**On the volume per atom and density of crystals of space group P-6m2**

For 9 crystals of space group P-6m2, the volume per atom and density were calculated in the unnamed code with PBE, and the table collects the results. The mean atomic mass was derived from the formula rather than computed.

```
crystal   volume per atom (Å³)  density (g/cm³)  mean atomic mass (u)
Ge                        23.9             5.05                 72.63
Ge2SnN2                   22.0             4.41                 58.40
Sb2Te2O3                  24.8             5.24                 78.10
ZnGe3                     18.6             6.33                 70.82
Ti5W                      17.0             6.87                 70.53
Zn2SnO                    21.2             5.19                 66.37
Al5As                     27.9             2.08                 34.97
Ba                        75.7             3.01                137.33
SbSeBr3                   31.9             4.58                 88.09
```

At the top of the range in density stood Ti5W with 6.87 g/cm³, and at the bottom Al5As with 2.08 g/cm³. As a tendency, crystals with a higher density showed a smaller volume per atom. A counterexample was Sb2Te2O3 compared with Ge2SnN2. Its density of 5.24 g/cm³ exceeded the 4.41 g/cm³ of Ge2SnN2, but its volume per atom of 24.8 Å³ was larger than the 22.0 Å³ of Ge2SnN2. The higher density of Sb2Te2O3 came from its heavier atoms: the mean atomic mass was 78.10 u, compared with 58.40 u for Ge2SnN2. This outweighed its larger volume per atom.